## Crystals that contain boron and their calculated formation energy and mean nearest-neighbour distance

Below are calculated values of the formation energy and mean nearest-neighbour distance for 10 crystals that contain boron, obtained with PBEsol in Quantum ESPRESSO. The mean atomic mass listed in the table is taken from the formula rather than from the calculations.

| crystal | structure | mean atomic mass (u) | formation energy (eV/atom) | mean nearest-neighbour distance (Å) |
|---|---|---|---|---|
| Sc3B5N8 | Cm | 18.8 | -1.156 | 1.5790 |
| Al2GaBN4 | P3m1 | 23.8 | -0.981 | 1.7718 |
| Sc2BN3 | P4/mmm | 23.8 | -0.837 | 1.8689 |
| In5BN6 | Cm | 55.7 | -0.015 | 1.9491 |
| Al2B4AsP5 | Pmm2 | 27.2 | -0.221 | 2.0644 |
| AlB4Sb4N | R3m | 57.1 | 0.173 | 2.0865 |
| Rh5B4 | P6_3/mmc | 62.0 | -0.397 | 2.1194 |
| LiAgSi2B2 | P-3m1 | 32.1 | 0.146 | 2.2306 |
| Hf5B4C | R-3m | 94.8 | -0.544 | 2.3587 |
| In2BSb3 | Imm2 | 101.0 | 0.205 | 2.4650 |

On the whole, crystals with a higher mean atomic mass also tend to have a larger mean nearest-neighbour distance, although the trend is not without exceptions. AlB4Sb4N and LiAgSi2B2 run against this tendency. Although the mean atomic mass of AlB4Sb4N is higher, 57.1 u as against 32.1 u, its mean nearest-neighbour distance (2.0865 Å) is smaller than that of LiAgSi2B2 (2.2306 Å). The largest mean nearest-neighbour distance in the table belongs to In2BSb3, at 2.4650 Å, while Sc3B5N8 has the smallest, at 1.5790 Å.

Whether every one of these crystals can actually be made is not something these calculations show, and some are known only on paper.